The following work function and surface energy of 14 films with (010) faces were calculated with Quantum ESPRESSO at the PBE level.

```
crystal        crystal structure    film  work function (eV)  surface energy (J/m²)
In8CuAu(010)                C222   6.1 Å                 4.0                    0.4
PtOsO4(010)                 Cmmm  12.9 Å                 6.2                    0.8
TiIrO4(010)                 Cmmm   9.8 Å                 5.8                    0.8
CuAu(010)                   C2/m   5.5 Å                 4.7                    1.1
Zr2NbN3(010)                Immm   6.8 Å                 2.5                    1.3
HfTiN2(010)                 Pmmn   4.4 Å                 2.9                    1.4
HfNbC2(010)                 Pmmn   6.9 Å                 3.5                    1.5
Zr2HfCN2(010)               Imm2   4.6 Å                 2.5                    1.6
TiVSi4(010)                 P2/c  16.9 Å                 3.8                    1.9
Ti6CN5(010)                 C2/m  13.6 Å                 3.0                    2.6
NbWMo(010)                  Fmm2  11.4 Å                 4.6                    2.8
WMo2(010)                   Fmmm   4.5 Å                 4.5                    2.8
Hf4CN3(010)                 C2/m   8.1 Å                 3.4                    2.9
WMo(010)                    Cmmm   9.0 Å                 4.8                    3.0
```

The work function and the surface energy show no clear relation in this table. The mean surface energy is 2.9 J/m² for the 3 crystals that contain molybdenum and 1.5 J/m² for all others.